Computed volume per atom, formation energy and density across crystals with the Heusler structure

For 16 crystals with the Heusler structure, the volume per atom, formation energy and density were calculated with MACE-MPA-0, using MACE 0.3.16, and the results are collected in the table. Mean atomic masses were worked out from the formulas and do not depend on the method of calculation.

| crystal | volume per atom (Å³) | formation energy (eV/atom) | density (g/cm³) | mean atomic mass (u) |
|---|---|---|---|---|
| NbAlRu2 | 14.86 | -0.63 | 8.996 | 81 |
| MgGaNi2 | 13.07 | -0.34 | 6.715 | 53 |
| TbGaAg2 | 20.22 | -0.33 | 9.124 | 111 |
| BeOs2Si | 11.85 | -0.30 | 14.632 | 104 |
| TaRu2Sn | 15.74 | -0.29 | 13.232 | 125 |
| TiNi2Au | 13.72 | -0.29 | 10.958 | 91 |
| Lu2MgIn | 25.33 | -0.27 | 8.015 | 122 |
| LiZn2Ni | 12.82 | -0.25 | 6.361 | 49 |
| MnPd2As | 15.58 | -0.24 | 9.132 | 86 |
| AlNi2Mo | 12.91 | -0.17 | 7.729 | 60 |
| MnInNi2 | 14.03 | -0.11 | 8.498 | 72 |
| Ba2NdIn | 39.91 | 0.02 | 5.551 | 133 |
| Ni2RuGe | 12.58 | 0.09 | 9.604 | 73 |
| FeNi2Ru | 12.36 | 0.23 | 9.213 | 69 |
| CoAg2Bi | 19.49 | 0.50 | 10.301 | 121 |
| HfFe2C | 11.32 | 0.81 | 11.085 | 76 |

The volume per atom and the mean atomic mass move mostly in the same direction: a larger volume per atom usually goes with a higher mean atomic mass. Compare MnInNi2 with BeOs2Si: although MnInNi2 has the larger volume per atom, 14.03 Å³ as opposed to 11.85 Å³, its mean atomic mass (72 u) is lower than that of BeOs2Si (104 u).